Calculated density and volume per atom of crystals that contain rhenium

The density and volume per atom shown here for 7 crystals that contain rhenium are calculated values. The unnamed code was used, with PBE as the method.

```
crystal	density (g/cm³)	volume per atom (Å³)
CsRe (P4/nmm)	7.34	36.11
SrRe (WC type)	10.79	21.07
ScRe (Pmma)	10.87	17.65
Co2Re (cubic Laves)	14.44	11.65
Re2Sb (Pnnm)	16.18	16.91
ZrRe3 (P6_3/mmc)	16.29	16.56
Re2W (cubic Laves)	19.39	15.88
```

The volume per atom of CsRe, 36.11 Å³, is the largest value in the table. At the other end, 11.65 Å³ is obtained for Co2Re. A tendency can be seen for the density to be lower in crystals whose volume per atom is larger. An exception is found for ZrRe3 and Co2Re: the volume per atom of ZrRe3 is larger (16.56 Å³ against 11.65 Å³), yet its density is higher (16.29 g/cm³ against 14.44 g/cm³). For ZrRe3 and Co2Re, the ordering in density is set by the atomic masses. The atoms of ZrRe3 are heavier on average (162.46 u against 101.36 u), and this outweighs its larger volume per atom, since density is the ratio of the two.